This section turns to 12 films with (10-10) faces that contain nitrogen, whose surface energy and mean nearest-neighbour distance were computed with r2SCAN as implemented in VASP and are listed in the table that follows.

| crystal | crystal structure | film | surface energy (J/m²) | mean nearest-neighbour distance (Å) |
|---|---|---|---|---|
| BN(10-10) | wurtzite | 6.6 Å | -0.47 | 1.4187 |
| Al2GaB3N6(10-10) | P31m | 12.8 Å | 0.92 | 1.6055 |
| AlN(10-10) | P6_3/mmc | 8.6 Å | 2.08 | 1.8779 |
| ZrV2N3(10-10) | P-3m1 | 7.8 Å | 1.89 | 1.9778 |
| Sn3N4(10-10) | P6_3/m | 7.6 Å | 1.48 | 2.0093 |
| ZrVN2(10-10) | R-3m | 5.4 Å | 2.15 | 2.0161 |
| VMoN2(10-10) | P-3m1 | 7.2 Å | 2.34 | 2.0242 |
| TiMoN2(10-10) | P-3m1 | 4.9 Å | 1.95 | 2.0373 |
| InN(10-10) | wurtzite | 12.4 Å | 1.44 | 2.1143 |
| Nb6C5N(10-10) | P-31m | 9.2 Å | 3.44 | 2.1450 |
| NbN(10-10) | NiAs type | 12.8 Å | 2.45 | 2.1778 |
| HfN(10-10) | NiAs type | 8.1 Å | 2.23 | 2.2057 |

The mean nearest-neighbour distance and the surface energy broadly move together in this set, so that crystals with a larger mean nearest-neighbour distance mostly show a higher surface energy as well. The comparison between InN(10-10) and AlN(10-10) does not fit this picture. The mean nearest-neighbour distance of InN(10-10) is 2.1143 Å, larger than the 1.8779 Å of AlN(10-10), but the surface energy of InN(10-10) is lower, at 1.44 J/m² compared with 2.08 J/m². The largest mean nearest-neighbour distance in the table is found for HfN(10-10), namely 2.2057 Å, and the smallest for BN(10-10), namely 1.4187 Å.